I ran MACE-MPA-0 calculations in MACE for 14 crystals that contain oxygen, and the table gives the transverse speed of sound and mean nearest-neighbour distance that came out of them.

```
crystal,structure,transverse speed of sound (km/s),mean nearest-neighbour distance (Å)
HfSnO3,R3m,2.7,2.086
La3ZnO4,P-43m,1.4,2.416
Hf3Sn3O2,P-62m,2.2,2.446
MgZn4O5,Imm2,2.9,1.997
Cs4NaLi3Si2O8,P1,2.0,2.031
Ba2YNbO6,Fm-3m,3.4,2.249
Cd3BiO8,R-3m,1.7,2.198
Ge3Sn9O16,C222,1.9,2.008
MgMoPb2O6,Fm-3m,2.7,2.141
AlRuBi2O6,R-3,2.3,2.044
Y2SnPbO6,R-3,2.7,2.184
CuAg3SO,R3m,0.9,2.023
LiAuIr2O6,R3,2.1,2.009
LiAsO3,R-3c,2.1,1.774
```

The mean nearest-neighbour distance ranges from 1.774 Å for LiAsO3 to 2.446 Å for Hf3Sn3O2. Knowing the transverse speed of sound of a crystal in this table tells me little about its mean nearest-neighbour distance.